The table gives the maximum zone-centre phonon frequency without LO shift, band gap and effective electron mass of 7 crystals that contain aluminium, all of which I computed at the HISS level using the unnamed plane-wave code.

\begin{tabular}{lrrrr}
\hline
crystal & structure & max. phonon at Γ, no LO shift (cm⁻¹) & band gap (eV) & electron mass (mₑ) \\
\hline
Al2Au2SeS3 & C2 & 452.32 & 2.940 & 0.3 \\
Al2Cu2SeS3 & C2 & 450.54 & 3.483 & 0.3 \\
Li2Al2SeS3 & C2 & 447.65 & 4.745 & 0.4 \\
NaZn2AlTe4 & I-42m & 324.82 & 2.490 & 0.2 \\
Zn2AlAgTe4 & I-42m & 323.76 & 2.422 & 0.1 \\
Mg2AlAgSe4 & I-42m & 367.94 & 3.350 & 0.2 \\
Zn2AlAuTe4 & I-42m & 324.56 & 2.095 & 0.1 \\
\hline
\end{tabular}

At the upper end of the maximum zone-centre phonon frequency without LO shift values lies Al2Au2SeS3 with 452.32 cm⁻¹. At the lower end lies Zn2AlAgTe4 with 323.76 cm⁻¹. As a rule, though not without exceptions, the crystals with a larger effective electron mass are also those whose maximum zone-centre phonon frequency without LO shift is higher. An exception: Li2Al2SeS3 has a larger effective electron mass than Al2Au2SeS3 (0.4 mₑ against 0.3 mₑ), yet its maximum zone-centre phonon frequency without LO shift of 447.65 cm⁻¹ is lower than the 452.32 cm⁻¹ of Al2Au2SeS3. Averaged over the 3 crystals that contain sulfur, the maximum zone-centre phonon frequency without LO shift is 450.17 cm⁻¹. The remaining crystals average 335.27 cm⁻¹.